Here we look at 6 sheets that contain bromine. The table shows their effective electron mass, minimum direct gap and electron affinity. We calculated these values with rev-vdW-DF2, using Quantum ESPRESSO.

```
crystal             form  electron mass (mₑ)  minimum direct gap (eV)  electron affinity (eV)
Ge2BrN          2 layers                0.26                     1.16                     4.6
Ge2PBr      single layer                0.19                     1.21                     4.5
PbBr2           2 layers                0.32                     2.70                     4.5
Cd3Br4Cl2   single layer                0.40                     3.33                     4.2
Al2InTlBr8      2 layers                0.57                     2.31                     4.1
AlTlBr4         2 layers                0.57                     3.02                     4.1
```

A pattern appears when we sort by effective electron mass. As the effective electron mass becomes larger, the electron affinity mostly becomes smaller. Some crystals may break the pattern. Take Ge2BrN and Ge2PBr as a counterexample. Their effective electron mass values are 0.26 mₑ and 0.19 mₑ. Their electron affinity values are 4.6 eV and 4.5 eV. So Ge2BrN has the larger effective electron mass, but its electron affinity is larger.